Calculated formation energy, shear modulus and volume per atom for crystals of three elements

I calculated the formation energy, shear modulus and volume per atom of 9 crystals of three elements with PET-MAD-S 1.6+D3(BJ), using UPET, and collected the results in the following table.

```
crystal,structure,formation energy (eV/atom),shear modulus (GPa),volume per atom (Å³)
Si2SnN4,Imma,-0.59,200,9.760
Sc5Al3N8,Cmm2,-1.95,177,10.074
MgZn3F8,Immm,-2.93,45,11.264
AlGa2P3,I-4m2,-0.59,49,20.037
Ga8Se7S,P3m1,-0.70,20,23.981
HfTiS4,I-4,-1.39,8,26.195
AlIn4As5,R3m,-0.40,27,26.853
CaCdI4,P2/m,-1.54,8,37.610
Rb8SeS3,Pm-3m,-1.29,7,38.964
```

No clear relation between formation energy and shear modulus could be seen in this table. AlIn4As5 had the highest formation energy of all the crystals, −0.40 eV/atom, whereas the formation energy of MgZn3F8 was the lowest, −2.93 eV/atom.